Calculations with CP2K at the LDA level supply the elastic constant C44 and Debye temperature of the 14 crystals of three elements assembled in the table.

\begin{tabular}{lrrr}
\hline
crystal & structure & C44 (GPa) & elastic Debye temperature (K) \\
\hline
MgTiO3 & R-3 & 85.7 & 748.7 \\
Al2PN & R3m & 53.9 & 626.0 \\
ZrMoN2 & P-6m2 & 147.9 & 624.0 \\
Ga2PN & P-4m2 & 86.8 & 499.6 \\
AlGaS3 & R3c & 38.9 & 460.4 \\
TlBiO3 & cubic perovskite & 49.4 & 326.7 \\
NiCu2Hg & P4/mmm & 79.1 & 315.6 \\
Ga4Sb3P & P-43m & 46.5 & 292.7 \\
ZnCd2S3 & P3m1 & 18.8 & 254.8 \\
InCuSe2 & I-42d & 34.6 & 236.6 \\
GaAgTe2 & I-42d & 26.7 & 194.6 \\
HgZnTe2 & P6\_3mc & 16.4 & 173.6 \\
CsHgSb & P6\_3/mmc & 11.5 & 144.5 \\
Hg2TeSe & R3m & 12.2 & 140.5 \\
\hline
\end{tabular}

In most of these crystals a higher elastic constant C44 is matched by a higher Debye temperature, although this holds as a tendency rather than a rule. A counterexample is provided by ZrMoN2, whose elastic constant C44 is higher than that of MgTiO3 (147.9 GPa against 85.7 GPa) while its Debye temperature is lower (624.0 K against 748.7 K). A similar elastic constant C44 does not guarantee a similar Debye temperature: MgTiO3 and Ga2PN, with 85.7 GPa and 86.8 GPa, have Debye temperatures of 748.7 K and 499.6 K. For the 3 crystals that contain nitrogen, the mean Debye temperature comes to 583.2 K, and for the remaining crystals to 299.0 K.